### Table: gap between filled and empty levels and distance to the site's neighbours of point defects in crystals that contain tungsten

Calculated gap between filled and empty levels and distance to the site's neighbours for 12 point defects in crystals that contain tungsten are tabulated here. Method: r2SCAN, program: unnamed code.

```
crystal    crystal structure                             defect  gap between filled and empty levels (eV)  mean distance to neighbours (Å)
WMoSe2S2                   –  As-doped, sheet, cell of 36 atoms                                     0.000                           2.5513
SrWO4                 I4_1/a         Sc-doped, cell of 24 atoms                                     0.085                           2.3137
Cu2WP2Cl2                  –  Nb-doped, sheet, cell of 28 atoms                                     0.492                           2.3405
MgWO4                   P2/c                           12.5% Cu                                     0.882                           2.0829
WSnO5                     Cm         Hf-doped, cell of 42 atoms                                     2.488                           2.0527
WMoTe4                     –  Sb-doped, sheet, cell of 36 atoms                                     0.000                           2.7708
BaCaW2O8                 I-4         In-doped, cell of 48 atoms                                     0.442                           2.5752
GaCuW2O8                  P2                            3.12% N                                     0.000                           1.9203
WMoO6                 P4/mmm         Nb-doped, cell of 32 atoms                                     0.000                           1.9575
AlWO4                   C2/m          B-doped, cell of 36 atoms                                     0.615                           2.0360
WMoSi4                    P2         Nb-doped, cell of 36 atoms                                     0.000                           2.6337
WMoS4                      –  Se-doped, sheet, cell of 36 atoms                                     1.757                           2.5351
```

Across these entries the gap between filled and empty levels and the distance to the site's neighbours vary without a clear pattern between them.